### Calculated maximum gap near the Fermi level, substitution energy and distance to the site's neighbours for point defects in crystals that contain barium

For 14 point defects in crystals that contain barium, the maximum gap near the Fermi level, substitution energy and distance to the site's neighbours were calculated with r2SCAN using VASP 6.6.1, and the table gives the results.

| crystal | crystal structure | defect | max. gap near the Fermi level (eV) | substitution energy (eV) | mean distance to neighbours (Å) |
|---|---|---|---|---|---|
| Ba2MgWO6 | Fm-3m | Sb-doped, cell of 40 atoms | 0.5 | 7.127 | 2.188 |
| Ba2ZrHfO6 | P4/mmm | Sn-doped, cell of 40 atoms | 3.9 | 6.051 | 2.085 |
| Ba2TiSnO6 | Fm-3m | Pb-doped, cell of 40 atoms | 2.1 | 2.914 | 2.146 |
| BaBr2 | Pnma | Se-doped, cell of 24 atoms | 2.8 | 2.619 | 3.458 |
| Ba2ZnWO6 | Fm-3m | V-doped, cell of 40 atoms | 2.4 | 2.193 | 1.899 |
| BaSi2 | P4_332 | Rb-doped, cell of 24 atoms | 0.2 | 1.541 | 3.437 |
| BaF2 | fluorite | La-doped, cell of 24 atoms | 6.9 | 1.382 | 2.443 |
| BaSrZrGeO6 | F-43m | La-doped, cell of 40 atoms | 4.7 | 0.942 | 2.760 |
| BaZnSO | Cmcm | La-doped, cell of 32 atoms | 2.6 | 0.743 | 2.544 |
| BaYAgTe3 | Cmcm | Sr-doped, cell of 36 atoms | 1.1 | 0.477 | 3.667 |
| BaTiO3 | P4mm | Ca-doped, cell of 40 atoms | 2.3 | 0.272 | 2.806 |
| Ba2TaBiO6 | R-3 | Sb-doped, cell of 40 atoms | 2.7 | -0.035 | 2.335 |
| Ba2NbFeO6 | Fm-3m | Ta-doped, cell of 40 atoms | 1.0 | -0.584 | 2.001 |
| Ba2HfPbO6 | Fm-3m | Sb-doped, cell of 40 atoms | 2.5 | -1.111 | 2.029 |

Sr-doped BaYAgTe3 has the largest distance to the site's neighbours, 3.667 Å, while V-doped Ba2ZnWO6 has the smallest, 1.899 Å. In this table, the distance to the site's neighbours and the maximum gap near the Fermi level show no clear relation. The 10 crystals that contain oxygen have a mean distance to the site's neighbours of 2.279 Å, the others one of 3.251 Å.

The defects carry no charge, and the energies assume exchange of atoms with the pure elements.